Shear modulus, mean nearest-neighbour distance and Poisson's ratio of selected crystals of space group Pm that contain silicon

For 10 crystals of space group Pm that contain silicon, the shear modulus, mean nearest-neighbour distance and Poisson's ratio given below were computed with MACE at the MACE-MPA-0 level.

| crystal | shear modulus (GPa) | mean nearest-neighbour distance (Å) | Poisson's ratio |
|---|---|---|---|
| Zr4CoNi3Si4 | 84 | 2.487 | 0.2752 |
| PdPt3SiGe3 | 48 | 2.486 | 0.3505 |
| NiPdPt6Si8 | 67 | 2.409 | 0.3335 |
| Nb3Ni4WSi4 | 100 | 2.405 | 0.2994 |
| PtIr3Si3Ge | 89 | 2.438 | 0.3084 |
| Ni5PtSi4Ge2 | 58 | 2.369 | 0.3419 |
| Ti4Ni3PtSi4 | 89 | 2.419 | 0.2745 |
| ZrTi2NbSi4 | 92 | 2.509 | 0.2538 |
| ZnSiH2O4 | 79 | 1.372 | 0.2063 |
| Ti3Ta2WSi2 | 48 | 2.614 | 0.3586 |

The highest Poisson's ratio in the table, 0.3586, belongs to Ti3Ta2WSi2, and the lowest, 0.2063, to ZnSiH2O4. In general, the shear modulus is lower where the Poisson's ratio is higher, although the relation is not strict. A counterexample is given by Nb3Ni4WSi4 and ZnSiH2O4. With a Poisson's ratio of 0.2994, Nb3Ni4WSi4 exceeds ZnSiH2O4 (0.2063) in this respect, but its shear modulus, 100 GPa, is higher than the 79 GPa found for ZnSiH2O4. For the 3 entries that contain germanium, the mean Poisson's ratio amounts to 0.3336, as against 0.2859 for the rest.